This report covers 15 crystals of space group Cm. Their density and mean nearest-neighbour distance were obtained from PET-OMat-S calculations carried out with UPET. The mean atomic mass is not a calculated property here. It is taken straight from the composition given by the formula.

| crystal | density (g/cm³) | mean nearest-neighbour distance (Å) | mean atomic mass (u) |
|---|---|---|---|
| In2B3P2N3 | 5.109 | 1.7628 | 36.60 |
| WSnO5 | 6.825 | 1.9584 | 54.65 |
| Al3Ga5As8 | 4.504 | 2.4841 | 64.31 |
| Al6As5P | 3.403 | 2.4419 | 47.29 |
| Y2AlGaN4 | 4.629 | 2.0059 | 41.32 |
| TaNb3Bi2As2 | 10.367 | 2.6871 | 128.43 |
| YSc2InN4 | 5.704 | 2.2779 | 43.71 |
| Al2In4Sb3P3 | 4.635 | 2.5944 | 80.95 |
| AlGaIn4N6 | 6.202 | 2.0527 | 53.34 |
| Li4SiGeS6 | 2.180 | 2.2447 | 26.74 |
| Al2GaAs3 | 4.080 | 2.4808 | 58.08 |
| AlGa2Cd3As3Se3 | 5.041 | 2.5281 | 80.44 |
| Al2GaInP4 | 3.397 | 2.3967 | 45.30 |
| Si2GeC3 | 3.441 | 1.7442 | 27.47 |
| Cs4SnPbSe6 | 4.222 | 2.9407 | 110.95 |

The largest mean nearest-neighbour distance belongs to Cs4SnPbSe6 (2.9407 Å), the smallest mean nearest-neighbour distance to Si2GeC3 (1.7442 Å). A higher mean atomic mass is usually found in the crystals with a larger mean nearest-neighbour distance, although not in every case.

Compare YSc2InN4 with WSnO5. Although YSc2InN4 has a larger mean nearest-neighbour distance (2.2779 Å versus 1.9584 Å), its mean atomic mass is lower (43.71 u versus 54.65 u). Likewise, Li4SiGeS6 has a larger mean nearest-neighbour distance than In2B3P2N3 (2.2447 Å and 1.7628 Å), whereas its mean atomic mass, 26.74 u, is lower than the 36.60 u of In2B3P2N3.